Using LAK in VASP, we calculated the lattice parameter a, band gap and density of 7 crystals of space group I4/mmm that contain hydrogen, and the results are listed below. Mean atomic mass needs no calculation of the crystal. It is fixed by the formula.

| crystal | a (Å) | band gap (eV) | mean atomic mass (u) | density (g/cm³) |
|---|---|---|---|---|
| ZrH2 | 3.556 | 0.000 | 31.08 | 5.458 |
| HfH2 | 3.492 | 0.000 | 60.17 | 11.356 |
| TiH2 | 3.226 | 0.000 | 16.63 | 3.790 |
| K2CdH4 | 4.150 | 1.940 | 27.81 | 2.752 |
| K2ZnH4 | 3.925 | 1.999 | 21.09 | 2.424 |
| K2CaH4 | 4.401 | 3.996 | 17.47 | 1.488 |
| K2MgH4 | 3.998 | 4.152 | 15.22 | 1.643 |

Crystals with a larger lattice parameter a tend to have a lower density, though there are exceptions. Exceptions exist. Take ZrH2: its lattice parameter a, 3.556 Å, is larger than that of TiH2, 3.226 Å. Yet its density, 5.458 g/cm³, is higher than that of TiH2, 3.790 g/cm³.

For lattice parameter a, the extremes are K2CaH4 (4.401 Å), with the largest value, and TiH2 (3.226 Å), with the smallest value. The series TiH2 3.226 Å, ZrH2 3.556 Å, HfH2 3.492 Å swaps a single element for the next one down the same group, and the lattice parameter a goes up at some steps and down at others.